This brief covers 11 crystals with the cubic perovskite structure. For each, it gives mean nearest-neighbour distance, band gap and density. The values come from r2SCAN calculations run in GPAW.

```
crystal  mean nearest-neighbour distance (Å)  band gap (eV)  density (g/cm³)
PbTiO3                                2.1330            1.9            8.230
LaAgO3                                2.2003            0.0            7.293
BaGeO3                                2.1263            0.0            7.072
TlHgBr3                               2.9980            0.0            6.305
BaZrO3                                2.2757            3.7            6.184
BaTiO3                                2.1686            2.1            6.026
CsPbBr3                               3.2165            2.0            4.592
NaHgBr3                               3.0040            0.0            4.504
RbPbBr3                               3.2073            2.0            4.253
KPbBr3                                3.2024            2.0            3.900
SrGeS3                                2.5913            0.0            3.884
```

The mean nearest-neighbour distance spans from 2.1263 Å for BaGeO3 to 3.2165 Å for CsPbBr3. The trend is negative. A higher density usually comes with a smaller mean nearest-neighbour distance. Compare CsPbBr3 with SrGeS3. The density of CsPbBr3 is higher, at 4.592 g/cm³ against 3.884 g/cm³. The mean nearest-neighbour distance of CsPbBr3 is larger, at 3.2165 Å against 2.5913 Å. This breaks the trend. Compare TlHgBr3 and BaZrO3. Their densities are 6.305 g/cm³ and 6.184 g/cm³, nearly equal. Their mean nearest-neighbour distances are 2.9980 Å and 2.2757 Å, clearly apart. Down one group: KPbBr3 3.2024 Å, RbPbBr3 3.2073 Å, CsPbBr3 3.2165 Å. The mean nearest-neighbour distance rises at each step.